Calculations with RPBE in the unnamed plane-wave code give the volumes per atom for the 7 crystals of space group P4/mmm in the table below. We include the mean atomic mass for reference. It comes from the chemical formula, not from the calculations.

| crystal | mean atomic mass (u) | volume per atom (Å³) |
|---|---|---|
| ZnNi | 62.0 | 12.48 |
| NiPt | 126.9 | 13.72 |
| FePt | 125.5 | 14.38 |
| MnPt | 125.0 | 15.56 |
| Al2Cu | 39.2 | 16.74 |
| TaSbSe | 127.2 | 25.23 |
| NaBi | 116.0 | 30.21 |

The volume per atom and the mean atomic mass do not appear to be related in any clear way here. Of the crystals in the table, 3 contain platinum. Their mean volume per atom is 14.55 Å³, while that of the others is 21.16 Å³.